## Computed band gap and formation energy for crystals of space group I4/mmm that contain oxygen

The table brings together 11 crystals of space group I4/mmm that contain oxygen and their band gap and formation energy, every figure the result of a calculation with r2SCAN, run in VASP.

| crystal | band gap (eV) | formation energy (eV/atom) |
|---|---|---|
| Zr3TiO8 | 2.16 | -3.55 |
| Na2La2Ti3O10 | 2.60 | -3.34 |
| HfTi3O8 | 1.71 | -3.26 |
| Sr2SiO4 | 4.68 | -3.10 |
| La2PO2 | 0.00 | -2.87 |
| Sc2CuO4 | 0.00 | -2.81 |
| NaCuO | 1.68 | -1.13 |
| KCuO | 1.61 | -1.11 |
| CsCuO | 1.33 | -1.09 |
| RbCuO | 1.51 | -1.08 |
| TlO | 0.00 | -0.75 |

TlO has the highest formation energy in the table, -0.75 eV/atom, and Zr3TiO8 the lowest formation energy, -3.55 eV/atom. Where the formation energy is higher, the band gap is usually smaller.

The trend is not without exceptions. The formation energy of KCuO is higher than that of La2PO2, -1.11 eV/atom compared with -2.87 eV/atom, but the band gap of KCuO is larger: 1.61 eV against 0.00 eV. The 3 crystals that contain titanium have a mean formation energy of -3.38 eV/atom, against -1.74 eV/atom for the rest. Going down the group in NaCuO -1.13 eV/atom, KCuO -1.11 eV/atom, RbCuO -1.08 eV/atom, CsCuO -1.09 eV/atom, the formation energy does not simply rise or fall.